Calculations with PBE in GPAW 26.7.0 provided the minimum direct gap and surface energy of the 7 films that contain bromine listed here.

| crystal | crystal structure | film | minimum direct gap (eV) | surface energy (J/m²) |
|---|---|---|---|---|
| CsGeBr2Cl(010) | Cm | 4.0 Å | 3.4 | 0.079 |
| K3BrCl2(11-20) | P-6m2 | 8.9 Å | 4.2 | 0.210 |
| LiCuHBr(11-20) | R3m | 5.6 Å | 2.4 | 0.087 |
| K6BrCl5(110) | P2/m | 7.9 Å | 3.4 | 0.361 |
| CuBr(110) | zinc blende | 12.1 Å | 1.5 | -0.098 |
| Rb2SnBr6(111) | Fm-3m | 6.4 Å | 1.7 | 0.045 |
| Ag2IBr(100) | P4/nmm | 4.3 Å | 2.0 | 0.008 |

The largest minimum direct gap belongs to K3BrCl2(11-20) (4.2 eV). The smallest belongs to CuBr(110) (1.5 eV). The minimum direct gap and the surface energy tend to rise together: a larger minimum direct gap usually comes with a higher surface energy. The tendency fails for CsGeBr2Cl(010) and LiCuHBr(11-20). Although CsGeBr2Cl(010) has the larger minimum direct gap, 3.4 eV against 2.4 eV, its surface energy of 0.079 J/m² is lower than the 0.087 J/m² of LiCuHBr(11-20).